A table of crystals of space group Imma and their density and formation energy

The table below lists the density and formation energy of 10 crystals of space group Imma. All values were calculated with WC in SIESTA.

| crystal | density (g/cm³) | formation energy (eV/atom) |
|---|---|---|
| HfNbN2 | 11.2 | −1.7777 |
| VMoN | 8.0 | −0.8659 |
| ZrNbN2 | 7.8 | −1.7780 |
| TiMoN | 7.3 | −1.0984 |
| TiNbN2 | 7.0 | −1.7814 |
| MgCuAg | 6.6 | −0.0971 |
| ZnCdSnO4 | 6.6 | −1.4434 |
| ZnCdSiO4 | 5.8 | −1.7859 |
| MoSnS4 | 4.2 | −0.5279 |
| K2Li2TeS | 2.7 | −1.2285 |

The formation energy does not follow the density in any clear way for these crystals. Of all the crystals in the table, HfNbN2 has the highest density, 11.2 g/cm³, and K2Li2TeS has the lowest, 2.7 g/cm³.